For 15 films that contain gallium, the mean nearest-neighbour distance and band gap were calculated with r2SCAN+D4 using the unnamed code, and the results are collected in the following table.

```json
[
  {"crystal": "Li3Al2GaO6(010)", "crystal structure": "C2/m", "film": "12.8 Å", "mean nearest-neighbour distance (Å)": 1.90, "band gap (eV)": 4.159},
  {"crystal": "Ga2O3(11-20)", "crystal structure": "R-3", "film": "7.6 Å", "mean nearest-neighbour distance (Å)": 1.84, "band gap (eV)": 2.761},
  {"crystal": "Ga2PN(11-20)", "crystal structure": "P3m1", "film": "3.5 Å", "mean nearest-neighbour distance (Å)": 1.94, "band gap (eV)": 2.645},
  {"crystal": "Al2Ga2SiO8(001)", "crystal structure": "C2/m", "film": "14.9 Å", "mean nearest-neighbour distance (Å)": 1.77, "band gap (eV)": 2.422},
  {"crystal": "AgGaS2(110)", "crystal structure": "I-42d", "film": "6.0 Å", "mean nearest-neighbour distance (Å)": 2.28, "band gap (eV)": 2.367},
  {"crystal": "GaAlP2(11-20)", "crystal structure": "P3m1", "film": "11.7 Å", "mean nearest-neighbour distance (Å)": 2.33, "band gap (eV)": 1.852},
  {"crystal": "Zn2GaNO2(100)", "crystal structure": "Cmc2_1", "film": "14.4 Å", "mean nearest-neighbour distance (Å)": 1.91, "band gap (eV)": 1.779},
  {"crystal": "GaAlAs2(11-20)", "crystal structure": "P3m1", "film": "12.0 Å", "mean nearest-neighbour distance (Å)": 2.42, "band gap (eV)": 1.530},
  {"crystal": "AlGaIn2P4(010)", "crystal structure": "Cm", "film": "10.1 Å", "mean nearest-neighbour distance (Å)": 2.39, "band gap (eV)": 1.378},
  {"crystal": "Ga4CdBi4S(010)", "crystal structure": "R3m", "film": "4.4 Å", "mean nearest-neighbour distance (Å)": 2.59, "band gap (eV)": 1.086},
  {"crystal": "GaIn2As3(11-20)", "crystal structure": "–", "film": "11 Å, As at the surface", "mean nearest-neighbour distance (Å)": 2.54, "band gap (eV)": 1.056},
  {"crystal": "Ga5In10Sb4As11(11-20)", "crystal structure": "–", "film": "11 Å, Sb at the surface", "mean nearest-neighbour distance (Å)": 2.56, "band gap (eV)": 0.998},
  {"crystal": "Ga5AsP3N(100)", "crystal structure": "Imm2", "film": "3.8 Å", "mean nearest-neighbour distance (Å)": 2.17, "band gap (eV)": 0.915},
  {"crystal": "GaSb(110)", "crystal structure": "zinc blende", "film": "8.8 Å", "mean nearest-neighbour distance (Å)": 2.63, "band gap (eV)": 0.756},
  {"crystal": "Ga3AlN4(010)", "crystal structure": "C2/m", "film": "4.5 Å", "mean nearest-neighbour distance (Å)": 2.02, "band gap (eV)": 0.000}
]
```

Crystals with a larger mean nearest-neighbour distance tend to have a smaller band gap, although the relation is not strict. The comparison of GaAlAs2(11-20) with Ga3AlN4(010) runs against this pattern. Although GaAlAs2(11-20) has a larger mean nearest-neighbour distance (2.42 Å versus 2.02 Å), its band gap of 1.530 eV is larger than that of Ga3AlN4(010) (0.000 eV). The same kind of departure appears when AlGaIn2P4(010) is compared with Ga5AsP3N(100). At 2.39 Å, the mean nearest-neighbour distance of AlGaIn2P4(010) is larger than that of Ga5AsP3N(100), which is 2.17 Å, but the band gap of AlGaIn2P4(010), at 1.378 eV, is larger than the value of 0.915 eV for Ga5AsP3N(100). A similar mean nearest-neighbour distance does not guarantee a similar band gap. For Li3Al2GaO6(010) the two values are 1.90 Å and 4.159 eV, and for Zn2GaNO2(100) they are 1.91 Å and 1.779 eV. The largest mean nearest-neighbour distance in the table belongs to GaSb(110) (2.63 Å), while Al2Ga2SiO8(001) has the smallest (1.77 Å).